# Point defects in crystals that contain zirconium and their density of states near the Fermi level, maximum shift of a host atom and defect formation energy

The density of states near the Fermi level, maximum shift of a host atom and defect formation energy of 10 point defects in crystals that contain zirconium were computed with LDA in CP2K. The table collects the results.

| crystal | crystal structure | defect | DOS within 0.4 eV of the Fermi level (states/eV per atom) | max. shift of a host atom (Å) | defect formation energy (eV) |
|---|---|---|---|---|---|
| ZrTiSi4 | Amm2 | Zr-on-Ti antisite, cell of 30 atoms | 0.254 | 0.068 | -0.123 |
| Sc2ZrAs2Se2 | Pmmm | Se interstitial, cell of 29 atoms | 0.298 | 1.391 | -0.083 |
| ZrTe2 | CdI2 type | H interstitial, cell of 28 atoms | 0.325 | 0.295 | 0.195 |
| ZrSnSe2S2 | Pm | Se vacancy (next to 2 Sn and 1 Zr), cell of 23 atoms | 0.182 | 0.290 | 0.894 |
| ZrTiSe4 | P2/m | Se vacancy (next to 1 Ti and 2 Zr), cell of 23 atoms | 0.346 | 0.355 | 2.390 |
| ZrMoTe2Se2 | Pm | Se vacancy (site 2 of 2), cell of 23 atoms | 0.537 | 0.371 | 2.795 |
| ZrMoS4 | Pmma | S-on-Mo antisite, cell of 24 atoms | 0.483 | 0.310 | 3.599 |
| Zr4Co7Ge6 | Im-3m | Zr vacancy, cell of 33 atoms | 0.565 | 0.161 | 3.730 |
| ZrTi3Si8 | C222 | Si-on-Ti antisite (site 1 of 2), cell of 24 atoms | 0.380 | 0.200 | 4.100 |
| Zr4Co7Si6 | Im-3m | Zr vacancy, cell of 33 atoms | 0.486 | 0.162 | 4.204 |

The defect formation energy tends to be higher in crystals whose density of states near the Fermi level is higher. The tendency does not hold for the Se vacancy in ZrMoTe2Se2 and the Si-on-Ti antisite in ZrTi3Si8. Although the density of states near the Fermi level of the Se vacancy in ZrMoTe2Se2 is higher (0.537 states/eV per atom against 0.380 states/eV per atom), its defect formation energy is lower (2.795 eV against 4.100 eV). The density of states near the Fermi level is highest for the Zr vacancy in Zr4Co7Ge6 and lowest for the Se vacancy in ZrSnSe2S2.